For 17 crystals that contain tellurium, we calculated the density and mean nearest-neighbour distance with PET-MAD-S 1.6+D3(BJ), using UPET 0.3.1, and the results are collected in the table below. The mean atomic mass listed here is fixed by the formula and is therefore not an outcome of the calculations.

```
crystal       structure  density (g/cm³)  mean atomic mass (u)  mean nearest-neighbour distance (Å)
Hg3PbTe4          P-43m             7.23                   165                                 2.88
HgCdTe2            P3m1             6.79                   142                                 2.82
Bi6Te3Se4S2         P-1             7.41                   134                                 2.87
Bi3SbTe3Se2S         Cm             7.09                   132                                 2.88
Bi3SbTe3S3           Pm             6.86                   123                                 2.88
ZrTe5              Cmcm             6.06                   122                                 2.88
W4TeSe7            P3m1             9.18                   118                                 2.55
Bi2Sb2Te3S3          Pm             6.41                   114                                 2.80
GaInTe3        P6_3/mmc             5.93                   113                                 2.83
Zn2Hg2TeSe3          Pm             6.91                   112                                 2.54
CdCuAgGeTe4          C2             6.03                   108                                 2.62
Cd2TeSe           F-43m             5.70                   108                                 2.70
Nb4SiTe4           Pbam             6.51                   101                                 2.68
Zn3Cd2Te4Se         R3m             5.73                   101                                 2.63
Cd10TeSe8S         C222             5.57                    96                                 2.62
Mg2Zn2CdTe5        Imm2             4.95                    93                                 2.71
Zn3Te2Se          I-4m2             5.64                    88                                 2.55
```

Among these crystals, W4TeSe7 has the highest density at 9.18 g/cm³, while Mg2Zn2CdTe5 has the lowest at 4.95 g/cm³. Crystals with a higher mean atomic mass tend to have a higher density as well. The trend does not hold for HgCdTe2 and W4TeSe7. Although the mean atomic mass of HgCdTe2, 142 u, is higher than that of W4TeSe7, 118 u, its density is lower, at 6.79 g/cm³ against 9.18 g/cm³. The atoms of HgCdTe2 take up more space than those of W4TeSe7, at 34.740 Å³ compared with 21.336 Å³, and this outweighs their greater mass, making HgCdTe2 the less dense crystal. ZrTe5 and Zn2Hg2TeSe3 likewise do not follow the pattern: with a mean atomic mass of 122 u, ZrTe5 lies above Zn2Hg2TeSe3 at 112 u, but the density of ZrTe5, 6.06 g/cm³, is lower than the 6.91 g/cm³ found for Zn2Hg2TeSe3. In ZrTe5 the volume per atom is 33.291 Å³, while in Zn2Hg2TeSe3 it is 26.945 Å³. This difference accounts for the lower density of ZrTe5, even though its atoms are heavier.